Table lists 8 crystals of space group Pm that contain tin with lattice parameter a, density and lattice parameter b, calculated with GFN1-xTB in tblite 0.8.0.

```
crystal,a (Å),density (g/cm³),b (Å)
Ge6SnPb,7.3502,5.82,4.26
GeSn,7.4397,5.62,4.34
SiGeSn2,7.3762,5.05,4.33
SiGe10Sn,7.1295,4.89,4.12
Si5Sn7,6.0591,4.83,4.21
Si4Ge11Sn,7.0303,4.44,4.09
Si3Ge4Sn,7.0687,4.23,4.09
Si5Ge6Sn,7.0344,4.04,4.07
```

Where the lattice parameter a is larger, the lattice parameter b is mostly larger too. Si3Ge4Sn and Si5Sn7 go against the trend. Lattice parameter a: 7.0687 Å and 6.0591 Å. Lattice parameter b: 4.09 Å and 4.21 Å, so the lattice parameter b of Si3Ge4Sn is smaller.